For 10 crystals that contain sulfur, I calculated the formation energy, band gap and density with PBE as implemented in VASP 6.6.1. The results are collected in the following table. The mean atomic mass follows from the formula alone and is not a result of the calculations.

```
crystal	structure	formation energy (eV/atom)	band gap (eV)	mean atomic mass (u)	density (g/cm³)
VS2	I-42d	-0.617	0.000	38	2.52
ZnCd2Se2S	I-4m2	-0.644	0.758	80	5.03
Hg4SeS3	Amm2	-0.139	0.000	122	7.26
Zn2Cd2HgS5	Cm	-0.584	0.874	72	5.02
AlGaS3	R3c	-0.753	1.425	39	3.54
Zn3CdTe2S2	Cmm2	-0.546	0.659	78	4.99
GeSb2Te3S	Imm2	-0.007	0.000	104	5.53
Mg2HgTe2S	P3m1	-0.740	0.293	89	4.77
Zn2PbSe2S	P-3m1	-0.424	0.000	88	6.78
GaCuSeS	I2_12_12_1	-0.522	0.342	61	4.86
```

As a rule, though with some exceptions, I find a smaller band gap for crystals whose formation energy is higher. The tendency does not hold for Zn2Cd2HgS5 and Mg2HgTe2S. The formation energy of Zn2Cd2HgS5 is higher (−0.584 eV/atom, against −0.740 eV/atom for Mg2HgTe2S). Its band gap is larger (0.874 eV, against 0.293 eV).